To get a feel for how such data can be read, we start from a table of 17 crystals of three elements. Their minimum direct gaps were calculated with HSE06@PBE in GPAW 26.7.0. The geometry of each crystal was taken from a previous relaxation, which used rev-vdW-DF2 as its method. The mean atomic mass is listed only for comparison, since it can be found from the formula without any calculation.

| crystal | mean atomic mass (u) | minimum direct gap (eV) |
|---|---|---|
| B2PN (P-6m2) | 17 | 0.804 |
| MoTeS (Pm) | 85 | 1.091 |
| Sn2AsBr (Pmn2_1) | 98 | 1.107 |
| Mo4Te5Se3 (P3m1) | 105 | 1.268 |
| WTeSe (Pnnm) | 130 | 1.322 |
| W2TeSe3 (Pmn2_1) | 122 | 1.453 |
| In2NCl (Pmn2_1) | 70 | 1.623 |
| InBN2 (Pmmn) | 38 | 1.719 |
| W2SeS3 (P3m1) | 90 | 1.958 |
| MgSn3O4 (Cm) | 56 | 2.122 |
| Zn7GeO8 (Cm) | 41 | 2.275 |
| ZnSn3O4 (Cm) | 61 | 2.385 |
| HfSnS4 (P-3m1) | 71 | 2.510 |
| BaSnO2 (Pma2) | 72 | 2.613 |
| Ba3SnI8 (P3m1) | 129 | 2.765 |
| Sn2OF2 (C2/m) | 58 | 3.381 |
| GeSiO3 (R-3) | 30 | 4.843 |

Sorting the table by minimum direct gap leaves the values of mean atomic mass in no recognisable order, so the two appear unrelated in this set.